**Results for point defects in crystals that contain niobium: change in volume per atom and distance to the site's neighbours**

The table lists the change in volume per atom and distance to the site's neighbours of 10 point defects in crystals that contain niobium, calculated with PBEsol in VASP.

```
crystal,crystal structure,defect,change in volume (%),mean distance to neighbours (Å)
TiNbSi4,C2/m,25% W,-0.589,2.660
Nb3Sn,Pm-3n,8.33% Zr,1.465,3.095
Nb,bcc,"Pb-doped, cell of 32 atoms",0.882,2.915
Nb2O5,Pmmn,10% Cl,7.418,2.513
TaNbP2,Cm,"As-doped, cell of 24 atoms",0.846,2.567
La2TaNbO8,C2,"Y-doped, cell of 24 atoms",-2.680,2.387
Nb4AsP3,Pmm2,"25% Zr, −2% biaxial strain in the (001) plane",3.324,2.621
NbRh,P4/mmm,"Mo-doped, cell of 32 atoms",-0.295,2.740
TaNbVN3,Amm2,16.7% C,0.757,2.156
TaNb2N3,P-6m2,"W-doped, +1.5% biaxial strain in the (0001) plane, cell of 24 atoms",-0.257,2.204
```

The largest distance to the site's neighbours in the table belongs to Nb3Sn with 8.33% Zr, the smallest distance to the site's neighbours to TaNbVN3 with 16.7% C. In this table, the distance to the site's neighbours and the change in volume per atom are not related in any clear way. Averaged over the 4 crystals that contain tantalum, the distance to the site's neighbours is 2.329 Å. Over the remaining crystals it is 2.757 Å.